Maximum atomic spin moment and gap between filled and empty levels across point defects in crystals that contain zirconium

For 6 point defects in crystals that contain zirconium, the maximum atomic spin moment and gap between filled and empty levels were calculated with rSCAN, using VASP 6.6.1. The results are collected in the table that follows. Relaxation of the crystal structures preceded these calculations and was carried out with PBE.

```
crystal,crystal structure,defect,max. spin moment of an atom (μB),gap between filled and empty levels (eV)
Zr4Co4BiSb3,P-43m,"Zr-on-Co antisite, cell of 24 atoms",1.3,0.29
ZrHf3O8,Pmm2,"Hf vacancy (site 1 of 2), cell of 23 atoms",0.9,0.35
ZrHfGe2O8,I-4,"Ga-doped, cell of 24 atoms",0.1,0.00
Zr3HfO8,Pmm2,"Sb-doped, cell of 24 atoms",0.2,0.25
Zr3Hf2O10,I4/mmm,10% N,0.5,0.00
ZrO2,P4_2/nmc,"Bi-doped, cell of 24 atoms",0.1,0.38
```

In this table, the maximum atomic spin moment and the gap between filled and empty levels show no clear relation to each other.